Results for crystals of two elements: mean nearest-neighbour distance, density of states near the Fermi level, net spin moment per atom and density

Here are 6 crystals of two elements with their mean nearest-neighbour distance, density of states near the Fermi level, net spin moment per atom and density, calculated with PBE using GPAW 26.7.0.

\begin{tabular}{lrrrr}
\hline
crystal & mean nearest-neighbour distance (Å) & DOS within 0.2 eV of the Fermi level (states/eV per atom) & net moment per atom (μB) & density (g/cm³) \\
\hline
CoRu7 (Im-3m) & 2.62 & 1.898 & 0.58 & 11.4 \\
GaNi3 (Cu3Au type) & 2.54 & 0.886 & 0.20 & 8.8 \\
Ni3Pt (P2/m) & 2.50 & 1.368 & 0.53 & 12.4 \\
Fe5Co3 (Im-3m) & 2.47 & 0.396 & 2.31 & 8.2 \\
Fe2Si (P-3m1) & 2.39 & 0.577 & 0.67 & 7.1 \\
MnP (Pnma) & 2.27 & 0.523 & 0.69 & 5.9 \\
\hline
\end{tabular}

In terms of density, the range runs from 5.9 g/cm³ for MnP up to 12.4 g/cm³ for Ni3Pt. Crystals with a higher density mostly have a larger mean nearest-neighbour distance as well, though not in every case. Against this, Ni3Pt has a higher density than CoRu7 (12.4 g/cm³ against 11.4 g/cm³), while its mean nearest-neighbour distance is smaller: 2.50 Å against 2.62 Å.